## Summary of degree of spin polarisation near the Fermi level and mean nearest-neighbour distance for crystals that contain manganese

This memo reports the degree of spin polarisation near the Fermi level and mean nearest-neighbour distance of 12 crystals that contain manganese. All values were calculated with PBEsol using Quantum ESPRESSO 7.5.

| crystal | degree of spin polarisation (%) | mean nearest-neighbour distance (Å) |
|---|---|---|
| MnMo3P4 (P-6m2) | 0.7 | 2.371 |
| VMnB2 (Amm2) | 35.2 | 1.976 |
| Mn2Ni5Pt (Pmmm) | 12.6 | 2.489 |
| Mn2AlCu (Pmmm) | 35.9 | 2.565 |
| Mn2Fe2N (Cmmm) | 1.4 | 1.873 |
| MnCoNi2 (P3m1) | 15.8 | 2.405 |
| Cs2MnTlCl6 (Fm-3m) | 100.0 | 2.700 |
| MnPdSi (P-62m) | 26.0 | 2.399 |
| MnFeCo3Pd3 (Amm2) | 58.7 | 2.533 |
| Mn3CoO4 (R-3m) | 10.2 | 2.128 |
| Mn2Co3Au3 (P-4m2) | 50.3 | 2.594 |
| MnFeCo3Ni3 (R-3m) | 21.0 | 2.460 |

Of the crystals in the table, Cs2MnTlCl6 has the highest degree of spin polarisation near the Fermi level, at 100.0 %, and MnMo3P4 has the lowest, at 0.7 %. The data indicate that degree of spin polarisation near the Fermi level and mean nearest-neighbour distance tend to increase together. A higher degree of spin polarisation near the Fermi level is mostly accompanied by a larger mean nearest-neighbour distance. The tendency is not followed by VMnB2 and Mn2Ni5Pt. Here VMnB2 has the higher degree of spin polarisation near the Fermi level, 35.2 % compared with 12.6 %, while its mean nearest-neighbour distance of 1.976 Å is smaller than the value of 2.489 Å for Mn2Ni5Pt.